### Results for crystals of space group P-62m: elastic constant C33, formation energy and elastic constant C44

The table lists the elastic constant C33, formation energy and elastic constant C44 of 10 crystals of space group P-62m, calculated with MACE-MPA-0 in MACE.

| crystal | C33 (GPa) | formation energy (eV/atom) | C44 (GPa) |
|---|---|---|---|
| Sc3CuSe2S3 | 47 | -1.19 | 5.96 |
| Hf3Bi2S3 | 61 | -0.83 | 36.90 |
| Hf3Sb2S3 | 101 | -0.97 | 29.99 |
| Hf3As2S3 | 130 | -1.10 | 14.91 |
| ScPdSi | 176 | -0.98 | 87.06 |
| Hf3P2S3 | 182 | -1.14 | 4.95 |
| MnCoAs | 199 | -0.27 | 54.97 |
| TiPdSi | 207 | -0.80 | 105.35 |
| HfRhSi | 261 | -1.05 | 114.06 |
| NiRu2 | 470 | 0.11 | 116.43 |

Where the elastic constant C33 is higher, the elastic constant C44 is usually higher too. Compare Hf3P2S3 and Hf3Bi2S3: the elastic constant C33 is 182 GPa for Hf3P2S3 and 61 GPa for Hf3Bi2S3, yet the elastic constant C44 of Hf3P2S3, 4.95 GPa, is lower than that of Hf3Bi2S3, 36.90 GPa. Down one group, with everything else unchanged, the elastic constant C44 rises throughout: Hf3P2S3 4.95 GPa, Hf3As2S3 14.91 GPa, Hf3Sb2S3 29.99 GPa, Hf3Bi2S3 36.90 GPa. Averaged over the 5 crystals that contain sulfur, the elastic constant C44 is 18.54 GPa, compared with 95.57 GPa for the rest.